**Computed band gaps of crystals of space group Pm**

The table summarizes the band gaps computed for 6 crystals of space group Pm, using the PBE+D3 method as implemented in VASP. The crystal structures had been relaxed beforehand with PBEsol. Mean atomic masses were obtained from the formulae rather than from the calculations.

```
crystal   mean atomic mass (u)  band gap (eV)
Si8GeC7                   23.8          0.000
Si2Ge3C3                  38.8          0.000
Zn3CdO4                   46.6          0.359
Zn3CdTe4                 102.4          1.081
Zn3CdSe4                  78.1          1.056
Zn3CdS4                   54.6          1.832
```

- A broad positive correlation between mean atomic mass and band gap is observed, with a higher mean atomic mass mostly going together with a larger band gap.
- One counterexample is found in Zn3CdTe4, whose mean atomic mass is higher than that of Zn3CdS4 (102.4 u against 54.6 u) while its band gap is smaller (1.081 eV against 1.832 eV).
- No uniform trend in band gap is observed along the series Zn3CdO4 0.359 eV, Zn3CdS4 1.832 eV, Zn3CdSe4 1.056 eV, Zn3CdTe4 1.081 eV, in which one element is exchanged for successively heavier members of the same group.